**Comparing band gap and mean nearest-neighbour distance across crystals of space group Immm that contain sulfur**

This table gives calculated band gap and mean nearest-neighbour distance for 8 crystals of space group Immm that contain sulfur. All values come from PBEsol calculations that we run in VASP 6.6.1.

| crystal | band gap (eV) | mean nearest-neighbour distance (Å) |
|---|---|---|
| Ag3H2S | 0.0 | 2.06 |
| Sr2CuSO2 | 0.0 | 2.17 |
| CaS2 | 0.0 | 2.37 |
| TaNbS5 | 0.0 | 2.37 |
| SrS2 | 0.4 | 2.42 |
| BaS2 | 0.8 | 2.46 |
| Pb5Se4S | 0.2 | 3.01 |
| Ba3Se2S | 1.9 | 3.21 |

We see a steady rise of the band gap along CaS2 0.0 eV, SrS2 0.4 eV, BaS2 0.8 eV, where each step swaps one element for the next heavier member of its group. Crystals with a larger mean nearest-neighbour distance tend to have a larger band gap as well. Pb5Se4S does not follow this trend. Its mean nearest-neighbour distance is larger than that of SrS2 (3.01 Å against 2.42 Å), but its band gap is smaller (0.2 eV against 0.4 eV).